# Summary: band gaps of crystals of space group P2_1

Using GPAW 26.7.0 with HSE06@PBE, I calculated the band gaps of 10 crystals of space group P2_1, and these are the values. The geometries used here had been relaxed with PBE in advance. Only the mean atomic mass is not a calculated quantity here, since it follows from the formula.

| crystal | mean atomic mass (u) | band gap (eV) |
|---|---|---|
| CsAsH2O4 | 34 | 5.68 |
| CsSbH2O4 | 40 | 4.49 |
| SnCO4 | 32 | 3.32 |
| SiGeS4 | 38 | 2.88 |
| CsBiP2Se6 | 88 | 2.75 |
| RbBiP2Se6 | 83 | 2.73 |
| KBiP2Se6 | 78 | 2.61 |
| NaBiP2Se6 | 77 | 2.52 |
| Al2GaSbN2 | 46 | 1.17 |
| BiSb2I2Br | 131 | 0.40 |

Of all entries, CsAsH2O4 shows the largest band gap, at 5.68 eV, while the smallest band gap belongs to BiSb2I2Br, at 0.40 eV. Crystals with a larger band gap mostly have a lower mean atomic mass. Compared with Al2GaSbN2, CsBiP2Se6 has a larger band gap (2.75 eV against 1.17 eV) and still a mean atomic mass that is higher (88 u against 46 u).